This table gives calculated values of the mean nearest-neighbour distance and surface energy for 7 films with (110) faces, obtained with SevenNet-l3i5 in SevenNet.

```
crystal       crystal structure    film  mean nearest-neighbour distance (Å)  surface energy (J/m²)
NiRu(110)                P4/mmm  16.5 Å                                2.579                    2.2
TiTaSi4(110)               F222   8.2 Å                                2.494                    2.3
FeNi(110)                P4/mmm   7.0 Å                                2.454                    2.1
MgO(110)              rock salt  10.5 Å                                2.072                    2.1
HfO2(110)                P2_1/c   7.2 Å                                2.018                    1.3
HfSiO4(110)            I4_1/amd   7.0 Å                                1.730                    1.2
CaC2(110)                I4/mmm  16.2 Å                                1.698                    0.3
```

As a rule, a higher surface energy goes with a larger mean nearest-neighbour distance, though not in every case. Compare TiTaSi4(110) (surface energy 2.3 J/m², mean nearest-neighbour distance 2.494 Å) with NiRu(110) (surface energy 2.2 J/m², mean nearest-neighbour distance 2.579 Å). The surface energy is higher for TiTaSi4(110), but the mean nearest-neighbour distance is smaller, contrary to the tendency.